The following table covers 9 crystals that contain nickel. The Drude plasma energy and maximum zone-centre phonon frequency without LO shift given there were calculated in VASP with PBEsol.

```
crystal                Drude plasma energy (eV)  max. phonon at Γ, no LO shift (cm⁻¹)
In4NiCu (P4/mmm)                            7.4                                195.00
AlNiCu (I4mm)                               6.9                                312.98
MgInNi2 (Heusler)                           6.6                                288.06
Al2Ni (Cmcm)                                5.9                                419.45
Al2Ni2Cu (I4/mmm)                           5.8                                315.97
MnNi (CsCl type)                            5.6                                256.80
InNi2Cu (P4/mmm)                            4.5                                249.47
TiNiSb (half-Heusler)                       3.6                                226.88
InNi3N (Pm-3m)                              2.9                                539.64
```

The highest Drude plasma energy belongs to In4NiCu (7.4 eV), and the lowest Drude plasma energy to InNi3N (2.9 eV). The Drude plasma energy does not follow the maximum zone-centre phonon frequency without LO shift in any clear way here.